We calculate the density of states near the Fermi level and density of 6 crystals that contain lanthanum with optB86b-vdW, running VASP 6.6.1, and collect the results in this table. The calculations do not produce the mean atomic mass. We compute it from the formula.

```
crystal	structure	DOS within 0.2 eV of the Fermi level (states/eV per atom)	mean atomic mass (u)	density (g/cm³)
LaRu3Si2	P6/mmm	0.882	83.0	8.3
LaZnSi	P6_3/mmc	0.750	77.5	5.8
LaIr3Pb2	P6/mmm	0.549	188.3	14.7
LaIr3Ge2	P6/mmm	0.345	143.5	13.4
LaZrN2	R-3m	0.271	64.5	7.4
Sr2LaTaAs4	C2/m	0.208	99.3	6.3
```

As a rule, though not without exceptions, the mean atomic mass is higher where the density is higher. Compare LaRu3Si2 with Sr2LaTaAs4: LaRu3Si2 has a higher density (8.3 g/cm³ against 6.3 g/cm³), and still its mean atomic mass is lower (83.0 u against 99.3 u). Sr2LaTaAs4 is less dense than LaRu3Si2 despite its heavier atoms. The reason is the volume per atom, 26.1 Å³ for Sr2LaTaAs4 against 16.6 Å³ for LaRu3Si2. At 14.7 g/cm³, the density of LaIr3Pb2 is the highest in the table. LaZnSi sits at the other end with 5.8 g/cm³.